Calculated change in volume per atom and maximum gap near the Fermi level for lead-doped crystals that contain selenium

This table holds calculated change in volume per atom and maximum gap near the Fermi level for 13 lead-doped crystals that contain selenium. The calculations used r2SCAN and were run in the unnamed code.

```
crystal,crystal structure,defect,change in volume (%),max. gap near the Fermi level (eV)
Ga2Ag2TeSe3,Fmm2,"Pb-doped, cell of 32 atoms",2.19,0.238
Cu2ZnSnSe4,I-42m,"Pb-doped, cell of 40 atoms",0.72,0.268
InCuSe2,P-4m2,"Pb-doped, cell of 32 atoms",1.61,0.439
GaInCuAgSe4,I-4,"Pb-doped, cell of 32 atoms",5.24,0.441
InAgSe2,I-42d,"Pb-doped, cell of 32 atoms",3.46,0.539
Zn2GaAgSe4,I-42m,"Pb-doped, cell of 32 atoms",2.99,0.569
CdAg2SnSeS3,Cm,"Pb-doped, cell of 32 atoms",2.31,0.687
Sc2Ge2Te4Se,Cm,"Pb-doped, cell of 36 atoms",2.62,0.757
MnBi2Se4,C2/m,"Pb-doped, cell of 28 atoms",-0.81,0.949
SrYCuSe3,Cmcm,"Pb-doped, cell of 36 atoms",3.30,1.168
ZnSe,wurtzite,"Pb-doped, cell of 36 atoms",3.28,1.258
AlAgSe2,I2_12_12_1,"Pb-doped, −1.5% biaxial strain in the (100) plane, cell of 32 atoms",2.85,1.366
Na2H6SeSO10,P1,"Pb-doped, cell of 40 atoms",1.99,2.213
```

Knowing the maximum gap near the Fermi level of a crystal in this set says little about its change in volume per atom. Of the crystals in the table, Pb-doped GaInCuAgSe4 has the largest change in volume per atom, at 5.24 %, and Pb-doped MnBi2Se4 has the smallest change in volume per atom, at −0.81 %. For Pb-doped InCuSe2 the change in volume per atom is 1.61 % and for Pb-doped GaInCuAgSe4 it is 5.24 %, a clear difference, even though their maximum gap near the Fermi level values, 0.439 eV and 0.441 eV, are nearly the same.